This section reports the change in volume per atom and distance to the site's neighbours of 7 vanadium-doped crystals. The values were computed at the HSEsol level using the unnamed code.

| crystal | crystal structure | defect | change in volume (%) | mean distance to neighbours (Å) |
|---|---|---|---|---|
| ZrB2 | P6/mmm | V-doped, cell of 24 atoms | -2.83 | 2.459 |
| Ta2GaC | P6_3/mmc | V-doped, cell of 32 atoms | -0.99 | 2.049 |
| MoN | WC type | V-doped, cell of 36 atoms | -0.86 | 2.097 |
| Ta15W | Pm-3m | V-doped, cell of 32 atoms | -0.85 | 2.805 |
| Ti2Rh | I4/mmm | V-doped, cell of 27 atoms | -0.80 | 2.835 |
| WO3 | P4/nmm | V-doped, cell of 32 atoms | -0.80 | 1.813 |
| TiS | NiAs type | V-doped, cell of 36 atoms | -0.59 | 2.412 |

There is no discernible relation between the change in volume per atom and the distance to the site's neighbours in these data. With changes in volume per atom of -0.86 % and -0.85 %, V-doped MoN and V-doped Ta15W are close in change in volume per atom. In distance to the site's neighbours they are far apart, at 2.097 Å and 2.805 Å. The change in volume per atom ranges from -2.83 % for V-doped ZrB2 to -0.59 % for V-doped TiS.